The table below lists the maximum zone-centre phonon frequency without LO shift and density of states near the Fermi level of 7 crystals of space group P3m1, as calculated with PBE+D3(BJ) in VASP. The mean atomic mass requires no calculation of the kind described above, since it is fixed by the formula.

```
crystal    max. phonon at Γ, no LO shift (cm⁻¹)  mean atomic mass (u)  DOS within 0.2 eV of the Fermi level (states/eV per atom)
NaInI4                                      157                 107.6                                                        0.6
NaLiNbSe2                                   280                  56.2                                                        0.4
GaAuS2                                      306                  82.7                                                        0.5
HfTiSe3S                                    324                  82.6                                                        0.2
Ge2SeS3                                     388                  53.4                                                        0.1
TaPbPCl                                     442                 113.6                                                        0.4
InBPN                                       788                  42.7                                                        0.2
```

On the whole, crystals with a higher density of states near the Fermi level have a lower maximum zone-centre phonon frequency without LO shift. The tendency does not hold in every case. Compare TaPbPCl and HfTiSe3S: the former has the higher density of states near the Fermi level (0.4 states/eV per atom against 0.2 states/eV per atom), but its maximum zone-centre phonon frequency without LO shift is higher (442 cm⁻¹ against 324 cm⁻¹).